The table lists density, formation energy and mean nearest-neighbour distance for 8 crystals of three elements, calculated with PET-MAD-S 1.6 in UPET. The mean atomic mass is not a result of the calculations, but follows directly from the chemical formula.

| crystal | structure | mean atomic mass (u) | density (g/cm³) | formation energy (eV/atom) | mean nearest-neighbour distance (Å) |
|---|---|---|---|---|---|
| MgAl2As2 | R-3m | 45.6 | 3.523 | -0.4592 | 2.57 |
| BaIr2B2 | I4/mmm | 108.7 | 10.156 | -0.6296 | 2.39 |
| CaHgF4 | Cmmm | 52.8 | 5.376 | -2.8698 | 2.26 |
| Pt8Si7Ge | Pm | 114.4 | 12.401 | -0.6637 | 2.43 |
| HgZnTe2 | P-4m2 | 130.3 | 6.803 | -0.3957 | 2.70 |
| HfSi5N8 | I-4 | 30.8 | 4.891 | -1.1962 | 1.75 |
| Li2ICl | P3m1 | 44.1 | 2.793 | -1.7685 | 2.46 |
| KTl2Bi | Heusler | 164.2 | 8.154 | -0.2367 | 3.52 |

On the whole, mean nearest-neighbour distance and formation energy rise together in this table: where the mean nearest-neighbour distance is larger, the formation energy is mostly higher too. The tendency does not hold for Li2ICl and BaIr2B2. Although the mean nearest-neighbour distance of Li2ICl is larger (2.46 Å compared with 2.39 Å), its formation energy of -1.7685 eV/atom is lower than the -0.6296 eV/atom of BaIr2B2.

Pt8Si7Ge and Li2ICl have nearly the same mean nearest-neighbour distance (2.43 Å and 2.46 Å), yet their formation energies differ clearly: -0.6637 eV/atom and -1.7685 eV/atom. Of all the entries, KTl2Bi reaches the highest formation energy and CaHgF4 the lowest, with -0.2367 eV/atom and -2.8698 eV/atom respectively.